Crystals that contain nickel and their volume per atom and formation energy

Listed here are 13 crystals that contain nickel together with their volume per atom and formation energy. The calculations used PBE as implemented in VASP 6.6.1. The mean atomic mass is not a calculated result. It follows from the formula.

\begin{tabular}{lrrrr}
\hline
crystal & structure & mean atomic mass (u) & volume per atom (Å³) & formation energy (eV/atom) \\
\hline
Ti4Ni3P8 & P-4m2 & 41 & 13.63 & -0.81 \\
SrNi2P3 & P2\_1/c & 50 & 19.04 & -0.68 \\
LaAlNi & Pnma & 75 & 20.01 & -0.53 \\
Nd6Al7Ni16 & Fm-3m & 69 & 15.77 & -0.47 \\
NdNi4B & P6/mmm & 65 & 12.84 & -0.42 \\
Co2NiRuSi8 & Cm & 42 & 13.50 & -0.40 \\
Fe3CoNi5Pt3 & Pmm2 & 92 & 12.47 & -0.15 \\
Pr2NiC4 & Ibam & 56 & 14.79 & -0.14 \\
Sr2Cd5Ni5 & P-6m2 & 86 & 20.24 & -0.06 \\
MnNi2W3C & Fd-3m & 105 & 12.30 & -0.06 \\
AlNi4Re24 & I-43m & 163 & 14.98 & 0.01 \\
Co10NiCu & P3m1 & 59 & 10.95 & 0.02 \\
Na16TbNi12 & I-43m & 42 & 19.18 & 0.25 \\
\hline
\end{tabular}

Volume per atom does not follow formation energy in any clear way here. Volume per atom ranges from 10.95 Å³ for Co10NiCu up to 20.24 Å³ for Sr2Cd5Ni5.

PBE usually gives volumes slightly larger than measured, and so densities slightly too low.